Below are LDA values of minimum direct gap and effective electron mass for 20 crystals that contain aluminium, all calculated with VASP 6.6.1. Crystal structures were taken from earlier r2SCAN relaxations.

```
crystal	minimum direct gap (eV)	electron mass (mₑ)
Sc2AlGaN4 (I-4)	2.749	1.809
ScAl5N6 (P3m1)	2.907	0.972
Ba2TaAlO6 (Fm-3m)	3.562	0.854
LuYAl2O6 (Imm2)	4.388	0.766
La2Y2Al2O9 (P3m1)	2.062	0.668
KZr2AlO6 (Amm2)	3.368	0.613
AlGaCu2O4 (Imm2)	1.565	0.563
HfAl2PbO6 (P4/mmm)	2.959	0.494
Al4GaAsP4 (R3m)	1.696	0.327
CaAlAsO (P6_3mc)	2.249	0.312
Mg2TaAlO6 (Fm-3m)	1.559	0.309
GaAlN2 (P3m1)	2.625	0.268
AlIn3O6 (R3)	1.872	0.211
ZnAlAsS (R3m)	1.108	0.152
AlGa3In2N6 (P31m)	1.283	0.146
InAlN2 (P3m1)	0.352	0.128
AlGaIn4N6 (Cm)	0.649	0.086
Al4GaInAs6 (C222)	1.053	0.074
AlIn4P5 (R3m)	0.721	0.064
AlGa4As5 (R3m)	0.472	0.031
```

LuYAl2O6 has the largest minimum direct gap (4.388 eV) and InAlN2 the smallest minimum direct gap (0.352 eV). The effective electron mass is usually larger where the minimum direct gap is larger. Compared with AlGaCu2O4, GaAlN2 has a larger minimum direct gap (2.625 eV versus 1.565 eV) and yet a smaller effective electron mass (0.268 mₑ versus 0.563 mₑ). Averaged over the 6 crystals that contain indium, the minimum direct gap is 0.988 eV, against 2.376 eV for the rest.